Listed are 10 crystals that contain gadolinium with their net spin moment per atom and density of states near the Fermi level, as calculated with WC in PySCF 2.15.1. The underlying structures come from a prior relaxation with PBEsol.

\begin{tabular}{lrrr}
\hline
crystal & structure & net moment per atom (μB) & DOS within 0.2 eV of the Fermi level (states/eV per atom) \\
\hline
GdCo5 & P6/mmm & 2.4 & 1.48 \\
GdRh5 & P6/mmm & 1.2 & 1.25 \\
GdZn2 & cubic Laves & 0.0 & 0.59 \\
LiGdAg2 & P4/mmm & 1.9 & 0.56 \\
GdRu2Ge2 & I4/mmm & 1.4 & 0.54 \\
GdNi2 & cubic Laves & 0.0 & 0.49 \\
GdPt2 & cubic Laves & 0.0 & 0.44 \\
Gd3InN & Pm-3m & 4.3 & 0.35 \\
GdP & rock salt & 3.5 & 0.12 \\
GdYN2 & P4/mmm & 1.7 & 0.03 \\
\hline
\end{tabular}

No clear link between the density of states near the Fermi level and the net spin moment per atom appears here.